We ran MACE-MPA-0 calculations in MACE for 17 hafnium-doped crystals. The table gives the resulting distance to the site's neighbours and change in volume per atom for each of them.

| crystal | crystal structure | defect | mean distance to neighbours (Å) | change in volume (%) |
|---|---|---|---|---|
| ZnO | wurtzite | Hf-doped, cell of 36 atoms | 1.973 | 2.770 |
| TaNbO5 | Pmc2_1 | Hf-doped, cell of 28 atoms | 2.022 | 0.035 |
| ZrTiO4 | P2/c | Hf-doped, cell of 36 atoms | 2.084 | -0.483 |
| ScTaO4 | P2/c | Hf-doped, cell of 24 atoms | 2.102 | -0.097 |
| ZrO2 | Pca2_1 | Hf-doped, cell of 24 atoms | 2.164 | -0.560 |
| Sc2InN3 | Immm | Hf-doped, cell of 30 atoms | 2.228 | 0.051 |
| Ti2PbC | P6_3/mmc | Hf-doped, cell of 32 atoms | 2.236 | 0.992 |
| ZrN | rock salt | Hf-doped, cell of 32 atoms | 2.255 | -0.302 |
| ZrWC2 | R-3m | Hf-doped, cell of 28 atoms | 2.289 | -0.311 |
| CdS | zinc blende | Hf-doped, cell of 32 atoms | 2.425 | 0.193 |
| YS2 | C2/m | Hf-doped, cell of 24 atoms | 2.660 | -2.238 |
| ZnTe | wurtzite | Hf-doped, cell of 36 atoms | 2.756 | 0.710 |
| InSb | zinc blende | Hf-doped, cell of 32 atoms | 2.800 | 0.210 |
| Ti2WMoSi4 | Pmm2 | Hf-doped, cell of 32 atoms | 2.875 | 2.407 |
| Lu4Sb3P | Pm-3m | Hf-doped, cell of 32 atoms | 2.924 | -1.255 |
| NbCr2 | cubic Laves | Hf-doped, cell of 24 atoms | 2.938 | 0.835 |
| PbTe | rock salt | Hf-doped, cell of 32 atoms | 2.973 | -0.638 |

In this table, the change in volume per atom and the distance to the site's neighbours show no clear relation to each other. Hf-doped ZnO stands out with the largest change in volume per atom in the table (2.770 %), and Hf-doped YS2 has the smallest change in volume per atom (-2.238 %).